### Table: mean nearest-neighbour distance, density and formation energy, crystals of space group Cm

Below are 14 crystals of space group Cm with their mean nearest-neighbour distance, density and formation energy. All values were calculated in UPET at the PET-OMat-S level.

| crystal | mean nearest-neighbour distance (Å) | density (g/cm³) | formation energy (eV/atom) |
|---|---|---|---|
| Mg5Se2S3 | 2.492 | 2.539 | -1.347 |
| Si5Sn2C5 | 1.906 | 3.323 | 0.630 |
| Ga5BP6 | 2.210 | 3.961 | -0.342 |
| MgZn3Se4 | 2.495 | 4.551 | -0.836 |
| AlGaIn2As4 | 2.536 | 4.900 | -0.298 |
| ZnCd3Te2Se2 | 2.648 | 5.423 | -0.533 |
| Ga6PN5 | 1.999 | 5.506 | -0.370 |
| MnGeSb2TeSe4 | 2.640 | 5.511 | -0.204 |
| Ni7PdSi8 | 2.303 | 6.160 | -0.467 |
| Al4Cu4PdSn | 2.500 | 6.379 | -0.272 |
| Ge2BiSb3Te8 | 2.919 | 6.587 | 0.005 |
| Bi3P | 2.821 | 8.517 | 0.119 |
| CrFeOs2Sb6As2 | 2.544 | 9.288 | -0.001 |
| In4NiAg6Au | 2.853 | 10.042 | -0.035 |

There is a general tendency here for a higher density to go with a larger mean nearest-neighbour distance. Against the trend, Ni7PdSi8 has a mean nearest-neighbour distance of 2.303 Å, smaller than the 2.536 Å of AlGaIn2As4, even though its density of 6.160 g/cm³ is higher than the 4.900 g/cm³ of AlGaIn2As4. Al4Cu4PdSn and ZnCd3Te2Se2 likewise break the pattern. Although the density of Al4Cu4PdSn is higher (6.379 g/cm³ against 5.423 g/cm³), its mean nearest-neighbour distance is smaller (2.500 Å against 2.648 Å).